This table lists 8 crystals of space group P-4m2 with their bulk modulus, minimum optical phonon frequency, mean nearest-neighbour distance and shear modulus. All values were calculated with SevenNet-l3i5 in SevenNet.

```
crystal      bulk modulus (GPa)  min. optical phonon at Γ (cm⁻¹)  mean nearest-neighbour distance (Å)  shear modulus (GPa)
Sc2MnFeSi2                115.1                           110.46                                2.512                 22.2
CaZn5O6                   118.5                            50.84                                2.032                 22.9
LiIn3P2Te2                 31.9                            40.90                                2.662                 18.2
Gd2O3                     110.8                            79.25                                2.317                 41.8
NbSiC2                    182.9                           206.27                                1.964                 42.0
AlGa3Sb2As2                51.5                            53.85                                2.573                 23.6
Co2NiIrGe2                171.9                            85.12                                2.372                 28.7
Si3Ge                      85.6                           148.01                                2.385                 44.2
```

The highest minimum optical phonon frequency in the table belongs to NbSiC2, at 206.27 cm⁻¹, and the lowest to LiIn3P2Te2, at 40.90 cm⁻¹. A higher minimum optical phonon frequency usually goes with a higher shear modulus in this table, with some exceptions. Not every pair follows this. Sc2MnFeSi2 has a higher minimum optical phonon frequency than Gd2O3, 110.46 cm⁻¹ against 79.25 cm⁻¹, yet its shear modulus is lower: 22.2 GPa against 41.8 GPa.